Here we compare 6 films with (11-20) faces by their band gap and electron affinity. Every value comes from an HSE06@PBE calculation in GPAW. A prior relaxation with r2SCAN fixes the crystal structures used here.

| crystal | crystal structure | film | band gap (eV) | electron affinity (eV) |
|---|---|---|---|---|
| GaAlAs2(11-20) | R3m | 8.1 Å | 1.7 | 3.78 |
| AlSb(11-20) | wurtzite | 8.7 Å | 1.9 | 3.50 |
| NaBiS2(11-20) | R-3m | 12.2 Å | 2.4 | 2.90 |
| AlP(11-20) | wurtzite | 15.4 Å | 2.6 | 3.48 |
| MgZnO2(11-20) | P3m1 | 6.5 Å | 4.0 | 3.22 |
| CaClF(11-20) | P6_3/mmc | 7.9 Å | 6.9 | 1.31 |

Crystals with a larger band gap mostly have a smaller electron affinity. With a band gap of 2.6 eV, AlP(11-20) outranks NaBiS2(11-20) at 2.4 eV. Its electron affinity, however, comes out larger: 3.48 eV for AlP(11-20) against 2.90 eV for NaBiS2(11-20). The 3 crystals that contain aluminium have a mean band gap of 2.1 eV, while the others average 4.4 eV. The band gap ranges from 1.7 eV for GaAlAs2(11-20) up to 6.9 eV for CaClF(11-20).